Crystals that contain iron: formation energy and net spin moment per atom

Calculated quantities: formation energy and net spin moment per atom. Set: 10 crystals that contain iron. Method: PBEsol. Program: Quantum ESPRESSO. Mean atomic masses are obtained from the formulas, not from the calculations.

```json
[
  {"crystal": "La2FeS2O2", "structure": "C2/m", "mean atomic mass (u)": 61, "formation energy (eV/atom)": -2.280, "net moment per atom (μB)": 0.6},
  {"crystal": "TaNbFe2O8", "structure": "Imm2", "mean atomic mass (u)": 43, "formation energy (eV/atom)": -2.127, "net moment per atom (μB)": 0.8},
  {"crystal": "Fe3S4", "structure": "Fd-3m", "mean atomic mass (u)": 42, "formation energy (eV/atom)": -0.501, "net moment per atom (μB)": 0.3},
  {"crystal": "Fe6CoNiB8", "structure": "Pm", "mean atomic mass (u)": 34, "formation energy (eV/atom)": -0.424, "net moment per atom (μB)": 0.4},
  {"crystal": "Mn6Ga2Fe6AsP", "structure": "I-42m", "mean atomic mass (u)": 57, "formation energy (eV/atom)": -0.119, "net moment per atom (μB)": 1.5},
  {"crystal": "Fe3Ni5Pt3Ir", "structure": "Pmmm", "mean atomic mass (u)": 103, "formation energy (eV/atom)": -0.077, "net moment per atom (μB)": 1.2},
  {"crystal": "ZnFeCo2Ni4", "structure": "Pmm2", "mean atomic mass (u)": 59, "formation energy (eV/atom)": -0.051, "net moment per atom (μB)": 1.0},
  {"crystal": "Fe4Co", "structure": "I4/mmm", "mean atomic mass (u)": 56, "formation energy (eV/atom)": -0.023, "net moment per atom (μB)": 2.3},
  {"crystal": "MnFe4", "structure": "I4/mmm", "mean atomic mass (u)": 56, "formation energy (eV/atom)": 0.037, "net moment per atom (μB)": 1.9},
  {"crystal": "MnFe3", "structure": "P4/mmm", "mean atomic mass (u)": 56, "formation energy (eV/atom)": 0.046, "net moment per atom (μB)": 1.8}
]
```

The largest value of net spin moment per atom is found for Fe4Co, the smallest for Fe3S4. The two values are 2.3 μB and 0.3 μB. The data show a tendency for a larger net spin moment per atom to go with a higher formation energy. The tendency does not hold for La2FeS2O2 compared with Fe3S4. Although the net spin moment per atom of La2FeS2O2 is larger (0.6 μB against 0.3 μB), its formation energy, −2.280 eV/atom, is lower than the −0.501 eV/atom of Fe3S4. The 3 crystals that contain manganese have a mean net spin moment per atom of 1.7 μB. The others have a mean of 0.9 μB.